## Calculated surface energy, ionisation energy and electron affinity of films with (100) faces

Calculated surface energy, ionisation energy and electron affinity (method r2SCAN, code VASP 6.6.1) are tabulated for 7 films with (100) faces.

\begin{tabular}{lrrrrr}
\hline
crystal & crystal structure & film & surface energy (J/m²) & ionisation energy (eV) & electron affinity (eV) \\
\hline
SiO2(100) & rutile & 10.5 Å & 1.38 & 9.04 & 3.469 \\
SrCl2(100) & Pnnm & 16.5 Å & 0.29 & 7.80 & 2.106 \\
Cd3SeS2(100) & Imm2 & 6.3 Å & 0.45 & 6.02 & 3.957 \\
AlGa2N3(100) & Imm2 & 9.5 Å & 2.21 & 5.92 & 3.552 \\
RhP2(100) & P2\_1/c & 10.6 Å & 1.18 & 5.38 & 5.249 \\
Mg3Zn2O5(100) & C2/m & 17.3 Å & 2.90 & 5.05 & 5.035 \\
YAl2N3(100) & P2\_1/m & 11.1 Å & 2.91 & 2.82 & 2.570 \\
\hline
\end{tabular}

The surface energy ranges from 0.29 J/m² for SrCl2(100) to 2.91 J/m² for YAl2N3(100). Where the ionisation energy is higher, the surface energy is usually lower. SiO2(100) has a higher ionisation energy than Cd3SeS2(100), 9.04 eV against 6.02 eV, but a higher surface energy, 1.38 J/m² against 0.45 J/m². This runs against the trend. Cd3SeS2(100) and AlGa2N3(100) are close in ionisation energy, at 6.02 eV and 5.92 eV, yet their surface energy differs markedly, 0.45 J/m² for Cd3SeS2(100) and 2.21 J/m² for AlGa2N3(100).